Calculations were carried out with VASP at the PBE level for 9 crystals that contain oxygen. The static permittivity, maximum zone-centre phonon frequency without LO shift and shear modulus obtained are listed below.

| crystal | static relative permittivity | max. phonon at Γ, no LO shift (cm⁻¹) | shear modulus (GPa) |
|---|---|---|---|
| GaInBi2O6 (P-6m2) | 57.7 | 637 | 42 |
| LaAlO3 (cubic perovskite) | 41.3 | 644 | 129 |
| ZrO2 (I4_1/amd) | 16.8 | 595 | 40 |
| AlIn3O6 (R3) | 13.8 | 607 | 72 |
| MgZnGa4O8 (F-43m) | 11.2 | 660 | 76 |
| AlHO2 (Pmn2_1) | 10.3 | 2506 | 133 |
| TiO2 (P3_221) | 8.5 | 953 | 14 |
| SnCO4 (I-4) | 7.6 | 946 | 17 |
| GeO2 (P3_121) | 6.4 | 882 | 26 |

Where the maximum zone-centre phonon frequency without LO shift is higher, the static permittivity is mostly lower. AlHO2 goes against this: its maximum zone-centre phonon frequency without LO shift is higher than that of GeO2 (2506 cm⁻¹ against 882 cm⁻¹), yet its static permittivity is higher (10.3 against 6.4). The maximum zone-centre phonon frequency without LO shift ranges from 595 cm⁻¹ for ZrO2 to 2506 cm⁻¹ for AlHO2.